Fermi velocity, mean nearest-neighbour distance and formation energy of crystals of three elements: calculated values

Listed below are 10 crystals of three elements with their Fermi velocity, mean nearest-neighbour distance and formation energy. These are calculated values, obtained with r2SCAN in VASP 6.6.1.

```
crystal  structure  mean Fermi velocity (×10⁵ m/s)  mean nearest-neighbour distance (Å)  formation energy (eV/atom)
GeSiC2        Pmm2                           7.669                                1.779                       0.699
TiSiC2        Pmm2                           5.131                                1.786                       0.271
AlAuO2        P3m1                           1.477                                1.885                      -1.521
VMoC2         R-3m                           5.312                                2.113                      -0.258
ZrVN2         R-3m                           4.259                                2.159                      -1.519
ZrMoC2      P4/mmm                           6.507                                2.245                      -0.446
InBSb2        C222                           8.044                                2.586                       0.573
Li2CdPb      P-6m2                           9.211                                2.694                       0.012
CrCdTe2        R3m                           3.673                                2.748                      -0.355
BaAlSi       P-6m2                           4.892                                2.856                      -0.470
```

At 0.699 eV/atom, the formation energy of GeSiC2 is the highest in the table. That of AlAuO2, at -1.521 eV/atom, is the lowest. There is a general tendency for the formation energy to be higher where the Fermi velocity is higher. An exception can be seen in ZrMoC2, whose Fermi velocity (6.507 ×10⁵ m/s) is higher than that of TiSiC2 (5.131 ×10⁵ m/s), while its formation energy (-0.446 eV/atom) is lower than that of TiSiC2 (0.271 eV/atom). The mean formation energy is 0.167 eV/atom for the 3 crystals that contain silicon, against -0.502 eV/atom for the rest.